PBEsol calculations in GPAW 26.7.0 give the band gap and effective hole mass shown below for 7 crystals of space group P3m1 that contain sulfur. These calculations use structures relaxed with r2SCAN. The column of mean atomic mass needs no calculation, since the formula fixes it. As is usual for PBEsol, the band gaps here are likely smaller than measured values.

```
crystal    band gap (eV)  mean atomic mass (u)  hole mass (mₑ)
BePb2SeS2           0.55                    94            0.58
Zn2BeS3             2.67                    39            0.42
Zn2BeSeS2           1.87                    47            0.35
Zn3BeS4             2.48                    42            0.48
ZnCd2HgS4           0.58                    77            0.24
BaTiS3              0.64                    56            0.88
BeCd2SeS2           0.81                    63            0.30
```

The band gap spans from 0.55 eV for BePb2SeS2 to 2.67 eV for Zn2BeS3. Crystals whose band gap is larger tend to have a lower mean atomic mass. Compared with BaTiS3, BeCd2SeS2 has a larger band gap (0.81 eV, 0.64 eV) and still a higher mean atomic mass (63 u, 56 u).